## Crystals that contain antimony: minimum optical phonon frequency, elastic constant C13 and density

The following 8 crystals that contain antimony were calculated with MACE-MPA-0 in MACE 0.3.16, and the table reports their minimum optical phonon frequency, elastic constant C13 and density. Unlike the other columns, the mean atomic mass is obtained from the formula rather than from the calculations.

```
crystal      structure  min. optical phonon at Γ (cm⁻¹)  mean atomic mass (u)  C13 (GPa)  density (g/cm³)
Zn3GaAu3Sb         R3m                            12.53                122.32      58.19           10.702
Nb2SbC        P6_3/mmc                            68.97                 79.90     156.94            8.237
Cd7Sb           P4/mmm                           -25.50                113.58      36.03            7.996
ZrZn4Sb2P2      P4/mmm                            35.50                 73.13      55.22            5.443
GaIn2Sb2As        P3m1                            37.61                102.97      26.49            5.357
AlGaIn2Sb4       P-42m                            43.26                101.67      37.69            5.141
Al3GaIn3Sb7        R3m                            21.91                 96.25      25.86            4.925
NaCaSb          P4/nmm                           -38.92                 61.61      17.49            3.035
```

Among the crystals listed, Nb2SbC has the highest elastic constant C13, at 156.94 GPa, while NaCaSb has the lowest, at 17.49 GPa. Taken as a whole, the entries with a higher density also show a higher elastic constant C13 in most cases. Zn3GaAu3Sb and Nb2SbC run counter to this tendency. Zn3GaAu3Sb has the higher density of the two, 10.702 g/cm³ against 8.237 g/cm³, but a lower elastic constant C13, 58.19 GPa against 156.94 GPa. In the table of phonon frequencies, negative values denote imaginary frequencies. Where these appear, the structure is not stable in the form given.